**Calculated elastic constant C44, Poisson's ratio and band gap of crystals of space group P-3m1**

Using PBE+D3(BJ) in the unnamed plane-wave code, we obtain the elastic constant C44, Poisson's ratio and band gap of 13 crystals of space group P-3m1. The table below lists the results.

```
crystal   C44 (GPa)  Poisson's ratio  band gap (eV)
ZnH2O2        25.88            0.263          2.482
LiTi3S6       24.25            0.203          0.000
Re2Se3S       22.11            0.198          0.000
MoSeS         20.68            0.206          0.568
HfTiSe4       17.75            0.204          0.000
ZrHf3Se8      14.35            0.204          0.182
TiSnS4        11.72            0.232          0.281
ZrSn3S8       10.89            0.245          0.512
Ge3Se2S4      10.86            0.260          0.000
WMoO4         10.00            0.268          0.408
PtPbS4         8.82            0.310          0.000
GaInSe2        8.79            0.261          0.419
ZrWS4          7.77            0.296          0.000
```

The table shows no clear relation between the band gap and the Poisson's ratio.